### Calculated maximum atomic spin moments: crystals that contain germanium

The table below collects the maximum atomic spin moments for 10 crystals that contain germanium, computed with LDA in VASP 6.6.1. One thing to keep in mind is that the structures were relaxed beforehand with a different method, PBE. Keep in mind that the mean atomic mass is not an output of the calculations, because the formula fixes it.

| crystal | mean atomic mass (u) | max. spin moment of an atom (μB) |
|---|---|---|
| Cr3GeO8 (Pmmm) | 29.72 | 2.034 |
| Ni4SiGeO8 (F-43m) | 33.11 | 1.518 |
| Mn2SiGe (P2_1) | 52.65 | 1.028 |
| Co3NiSiGe (Pm) | 56.03 | 0.369 |
| TiNi6SiGe5 (P-6m2) | 60.87 | 0.000 |
| TiCo6SiGe5 (P-6m2) | 60.98 | 0.000 |
| Fe7Ge4 (P-6m2) | 61.95 | 2.207 |
| Fe12Pt2SiGe (I4/mmm) | 72.56 | 2.439 |
| Co3PtSiGe (Pm) | 78.77 | 0.589 |
| Ru4SiGe (P-6m2) | 84.17 | 0.000 |

Here's one grouping: 3 crystals that contain cobalt, with a mean maximum atomic spin moment of 0.319 μB, and the others, with a mean of 1.318 μB. There is no obvious connection in this table between the maximum atomic spin moment of a crystal and its mean atomic mass.